### Crystals that contain yttrium: elastic constant C11 and longitudinal speed of sound

Listed here are 12 crystals that contain yttrium with their elastic constant C11 and longitudinal speed of sound. All values were calculated with PET-MAD-S 1.6 in UPET.

```
crystal           C11 (GPa)  longitudinal speed of sound (km/s)
YScAl2N4 (R-3m)      391.67                                 8.9
YSc2N3 (P4/mmm)      354.86                                 8.6
YAlN2 (P4/mmm)       367.74                                 8.5
Y2ScInN4 (R3m)       321.83                                 7.0
Y4GaN5 (R-3m)        285.44                                 6.7
Y3GaP4 (Pm-3m)       188.13                                 5.7
YSc2As3 (P4/mmm)     159.69                                 5.7
Y4P2S3 (P-43m)        91.71                                 4.7
YZnAgP2 (P3m1)       141.61                                 4.4
YMgScOs (F-43m)      145.32                                 4.3
YZrHf2 (P-6m2)       135.56                                 3.8
LuYZnOs (F-43m)      131.38                                 3.7
```

Of all entries, YScAl2N4 has the highest longitudinal speed of sound (8.9 km/s) and LuYZnOs the lowest (3.7 km/s). In general, a higher elastic constant C11 goes with a higher longitudinal speed of sound in this table, though not in every case. For YMgScOs and Y4P2S3, the tendency is reversed. Although YMgScOs has the higher elastic constant C11 (145.32 GPa against 91.71 GPa), its longitudinal speed of sound of 4.3 km/s is lower than that of Y4P2S3, 4.7 km/s.